**Calculated electron affinity, minimum direct gap and ionisation energy of films that contain sulfur**

Using VASP, the electron affinity, minimum direct gap and ionisation energy were calculated at the LAK level for 11 films that contain sulfur, and the values are summarised in the following table. All calculations were carried out on structures relaxed beforehand with r2SCAN.

```
crystal         crystal structure    film  electron affinity (eV)  minimum direct gap (eV)  ionisation energy (eV)
ZnS(10-10)                 P6_3mc  10.9 Å                   3.779                    1.662                    5.44
KSbS2(001)                   C2/c   5.8 Å                   3.209                    1.790                    5.00
MgHg2S3(11-20)               P3m1   8.2 Å                   4.367                    1.829                    6.20
Ag3PS4(100)                Pmn2_1  15.1 Å                   3.590                    2.279                    5.87
PbS(001)                rock salt   5.9 Å                   2.430                    2.392                    4.64
K2S(111)             antifluorite  17.2 Å                   0.966                    2.554                    3.42
Na4SeS(101)                P4/mmm  15.3 Å                   1.398                    2.865                    4.26
Na2S(111)            antifluorite  15.1 Å                   1.272                    3.037                    4.31
Zn2BeS3(11-20)               P3m1   5.5 Å                   3.394                    3.370                    6.56
PbSO3(010)                 P2_1/m  10.8 Å                   2.924                    3.468                    6.39
Li2S(11-20)              P6_3/mmc   9.7 Å                   1.684                    3.697                    5.38
```

Of the crystals considered, Zn2BeS3(11-20) has the highest ionisation energy, at 6.56 eV, whereas K2S(111), at 3.42 eV, has the lowest. The electron affinity and the ionisation energy broadly increase together across the table. ZnS(10-10) and PbSO3(010) depart from this pattern: with 3.779 eV against 2.924 eV, ZnS(10-10) has the larger electron affinity, yet its ionisation energy of 5.44 eV is lower than the 6.39 eV found for PbSO3(010).